# Computed band gaps of crystals of four elements

We calculate the band gaps of 15 crystals of four elements with LDA, using GPAW 26.7.0, and collect the results in the table below. We take the crystal structures as relaxed with r2SCAN and do not relax them again. The mean atomic mass does not come from the calculations. It follows from the formula.

```
crystal      structure  mean atomic mass (u)  band gap (eV)
Al2Ga4Sb3P3       P3m1                 65.92          0.000
Ga2GeTe2Se2      I-4m2                 89.32          0.000
Ba2InBiO6       P4/mmm                 69.45          0.000
InCu3Au3Sn5       P3m1                124.16          0.000
In3AgAs2Se2      P-4m2                 95.01          0.000
Co3PtSi2Sn2         Pm                 83.18          0.000
TaCrMo2P4         Pmm2                 68.59          0.000
Cs3Sn2PbI9       P-3m1                132.36          0.613
CaAu2SiS4         I222                 73.79          1.090
Be3HgSe2S2        Pmm2                 56.21          1.351
Li2CdSnS4        I-42m                 46.66          1.702
Mg3CdSeS3         Amm2                 45.06          1.721
Ba3ZrSn2O9       P-3m1                 58.98          2.660
BaZrAl2O6          R32                 37.85          3.012
TaNbAl2O8           P2                 37.98          3.253
```

- The 4 crystals that contain oxygen have a mean band gap of 2.231 eV, and the others have one of 0.589 eV.
- The table shows a tendency for the mean atomic mass to decrease as the band gap increases.
- A comparison of Cs3Sn2PbI9 and Al2Ga4Sb3P3 runs against this tendency. Cs3Sn2PbI9 has the larger band gap of the two (0.613 eV against 0.000 eV), while its mean atomic mass (132.36 u) is higher than that of Al2Ga4Sb3P3 (65.92 u).